Entries: 14 crystals that contain magnesium. For each, effective electron mass and band gap as calculated with r2SCAN+rVV10 (VASP 6.6.1). Geometry from a prior relaxation with PBE.

<table>
<tr><th>crystal</th><th>electron mass (mₑ)</th><th>band gap (eV)</th></tr>
<tr><td>Mg2Ti3O8 (P6_3mc)</td><td>2.255</td><td>3.06</td></tr>
<tr><td>Mg2Hf3O8 (P6_3mc)</td><td>1.524</td><td>4.96</td></tr>
<tr><td>MgCO3 (R-3c)</td><td>1.186</td><td>5.62</td></tr>
<tr><td>BaNa2MgN2O8 (P-3)</td><td>0.685</td><td>4.98</td></tr>
<tr><td>BaNa2MgPNO8 (P3)</td><td>0.622</td><td>4.99</td></tr>
<tr><td>MgScGaO4 (R3m)</td><td>0.424</td><td>3.60</td></tr>
<tr><td>LiMg6InO8 (P4/mmm)</td><td>0.406</td><td>2.83</td></tr>
<tr><td>Mg2SiGeO6 (R3)</td><td>0.406</td><td>5.09</td></tr>
<tr><td>Mg2GeSnO6 (R3)</td><td>0.317</td><td>3.61</td></tr>
<tr><td>Mg2Ge3O8 (P6_3mc)</td><td>0.316</td><td>3.10</td></tr>
<tr><td>MgZnO2 (Cm)</td><td>0.288</td><td>2.18</td></tr>
<tr><td>Mg3TeSeS (P3m1)</td><td>0.234</td><td>1.93</td></tr>
<tr><td>Mg3CdTe3S (Pmm2)</td><td>0.206</td><td>1.87</td></tr>
<tr><td>Mg6BiSbAs2 (Fmm2)</td><td>0.124</td><td>0.47</td></tr>
</table>

Range of effective electron mass: from 0.124 mₑ for Mg6BiSbAs2 to 2.255 mₑ for Mg2Ti3O8. Where the band gap is larger, the effective electron mass is mostly larger too. Counterexample: band gap of Mg2SiGeO6 is larger than that of Mg2Ti3O8 (5.09 eV, 3.06 eV), yet the effective electron mass of Mg2SiGeO6 is smaller (0.406 mₑ, 2.255 mₑ).